# Band gaps across crystals of space group Pm

For 10 crystals of space group Pm we have calculated the band gaps with LDA, and the runs were done in GPAW. The results are tabulated below. Before these calculations, all structures were relaxed with PBE+D3(BJ). The column of mean atomic mass comes from the chemical formula, not from the calculations.

| crystal | band gap (eV) | mean atomic mass (u) |
|---|---|---|
| Sb4Te2Se3S | 0.244 | 101 |
| WMo3Te2S6 | 0.252 | 77 |
| BiSb3Te4Se2 | 0.155 | 124 |
| NaSbBr2Cl2 | 1.686 | 63 |
| W3MoTe8 | 0.000 | 139 |
| WMo3Te2Se6 | 0.694 | 100 |
| NbW3Te6Se2 | 0.000 | 131 |
| GaSbTeSe2 | 0.000 | 95 |
| Bi2SbAsTe3Se3 | 0.000 | 123 |
| In4TeSe2S | 0.185 | 97 |

Taking only the 7 crystals that contain selenium gives a mean band gap of 0.183 eV. The rest of the table gives 0.646 eV. Taken across the table, the crystals with the larger band gap mostly show the lower mean atomic mass. Compare Sb4Te2Se3S and GaSbTeSe2. Although Sb4Te2Se3S has the larger band gap (0.244 eV, with 0.000 eV for GaSbTeSe2), its mean atomic mass is higher, at 101 u against 95 u.